Below are the formation energy and volume per atom of 9 crystals of space group I4/mmm. These were computed, not measured. We used PBE as run in VASP 6.6.1. PBE tends to overestimate volumes a little. The densities are then a little too low.

| crystal | formation energy (eV/atom) | volume per atom (Å³) |
|---|---|---|
| Nb2V3C5 | −0.479 | 10.0 |
| ErMn4Al8 | −0.348 | 15.0 |
| Ta3NbRu4 | −0.290 | 16.0 |
| Y2ZrNi4Si6 | −0.668 | 16.2 |
| Ge4SnO5 | −0.890 | 18.2 |
| GdHf2Ge2 | −0.584 | 21.9 |
| Rb2HfI2Cl4 | −1.790 | 37.1 |
| Rb5Ca2As3 | −0.545 | 37.5 |
| Cs5RbBr2O2 | −1.297 | 39.8 |

Volume per atom and formation energy tended to move in opposite directions. A larger volume per atom usually came with a lower formation energy. Rb5Ca2As3 went against this. Its volume per atom was larger than that of Ge4SnO5 (37.5 Å³ against 18.2 Å³). Yet its formation energy was higher: −0.545 eV/atom against −0.890 eV/atom. Ta3NbRu4 had the highest formation energy in the table, −0.290 eV/atom. Rb2HfI2Cl4 had the lowest, −1.790 eV/atom. Among the crystals that contain rubidium, 3 in all, the formation energy averaged −1.211 eV/atom. The remaining crystals averaged −0.543 eV/atom.